The density, volume per atom and formation energy tabulated here were calculated for 10 crystals that contain bismuth. The calculations used SevenNet-l3i5 and were run in SevenNet 0.13.0. Mean atomic masses are included for reference. They are fixed by the composition and do not come from the calculations.

<table>
<tr><th>crystal</th><th>structure</th><th>mean atomic mass (u)</th><th>density (g/cm³)</th><th>volume per atom (Å³)</th><th>formation energy (eV/atom)</th></tr>
<tr><td>ScAlGaBiO6</td><td>R3</td><td>44.7</td><td>6.631</td><td>11.185</td><td>-2.32</td></tr>
<tr><td>AlRuBi2O6</td><td>R-3</td><td>64.2</td><td>8.975</td><td>11.879</td><td>-1.48</td></tr>
<tr><td>YGaNi3Bi</td><td>P-6m2</td><td>90.6</td><td>8.702</td><td>17.291</td><td>-0.27</td></tr>
<tr><td>Sn2Pb4Bi2O13</td><td>Imm2</td><td>80.6</td><td>8.483</td><td>15.772</td><td>-1.22</td></tr>
<tr><td>CsNa2Bi</td><td>Heusler</td><td>97.0</td><td>4.598</td><td>35.022</td><td>-0.33</td></tr>
<tr><td>AlBiO4</td><td>P3_221</td><td>50.0</td><td>5.076</td><td>16.355</td><td>-1.47</td></tr>
<tr><td>AuBiO3</td><td>Ama2</td><td>90.8</td><td>9.738</td><td>15.481</td><td>-0.69</td></tr>
<tr><td>BiAsS4</td><td>I4_1/a</td><td>68.7</td><td>4.893</td><td>23.310</td><td>-0.01</td></tr>
<tr><td>Sr2NbBiO6</td><td>I4/m</td><td>57.3</td><td>6.223</td><td>15.292</td><td>-2.41</td></tr>
<tr><td>Na3Bi</td><td>P6_3/mmc</td><td>69.5</td><td>3.632</td><td>31.765</td><td>-0.40</td></tr>
</table>

In terms of volume per atom, CsNa2Bi (35.022 Å³) and ScAlGaBiO6 (11.185 Å³) mark the two ends of the range. Crystals with a larger volume per atom tend, on the whole, to have a higher formation energy as well.

An exception is CsNa2Bi compared with BiAsS4: although the volume per atom of CsNa2Bi is larger (35.022 Å³ against 23.310 Å³), its formation energy is lower (-0.33 eV/atom against -0.01 eV/atom). Likewise, AlBiO4 has a larger volume per atom than AuBiO3 (16.355 Å³ and 15.481 Å³ respectively), whereas its formation energy, at -1.47 eV/atom, is lower than that of AuBiO3, at -0.69 eV/atom. Splitting the table, the 6 entries that contain oxygen average 14.327 Å³ in volume per atom, compared with 26.847 Å³ for the others. A near match in volume per atom, 15.481 Å³ for AuBiO3 and 15.292 Å³ for Sr2NbBiO6, does not carry over to the formation energy, which is -0.69 eV/atom and -2.41 eV/atom respectively. Whether every one of these crystals can actually be made is not something these calculations show. Some are known only on paper.